Below are calculated density of states near the Fermi level, degree of spin polarisation near the Fermi level and net spin moment per atom for 8 crystals that contain vanadium. The values come from PBE calculations run in CP2K 2026.2. The crystal structures had been relaxed beforehand with rev-vdW-DF2. No calculation is involved in the mean atomic mass. It is fixed by the formula.

```
crystal,structure,mean atomic mass (u),DOS within 0.2 eV of the Fermi level (states/eV per atom),degree of spin polarisation (%),net moment per atom (μB)
VWTe3Se,P3m1,116.1,0.273,40,0.14
VWTe2Se2,P3m1,108.0,0.164,51,0.15
VTe2,P6_3/mmc,102.0,0.272,38,0.31
VPtSnSe6,P3m1,93.2,0.355,70,0.14
HfVSnSe6,P3m1,91.3,0.335,66,0.13
ZrVSnSe6,P3m1,81.6,0.367,62,0.13
TiVSnSe6,P3m1,76.8,0.384,48,0.12
NbVSe4,P-6m2,76.6,0.611,17,0.16
```

In the table, VWTe2Se2 has the lowest density of states near the Fermi level, 0.164 states/eV per atom, and NbVSe4 the highest, 0.611 states/eV per atom. Crystals with a higher mean atomic mass tend to have a lower density of states near the Fermi level. VWTe3Se has a higher mean atomic mass than VWTe2Se2, 116.1 u against 108.0 u, but a higher density of states near the Fermi level, 0.273 states/eV per atom against 0.164 states/eV per atom. This runs against the trend.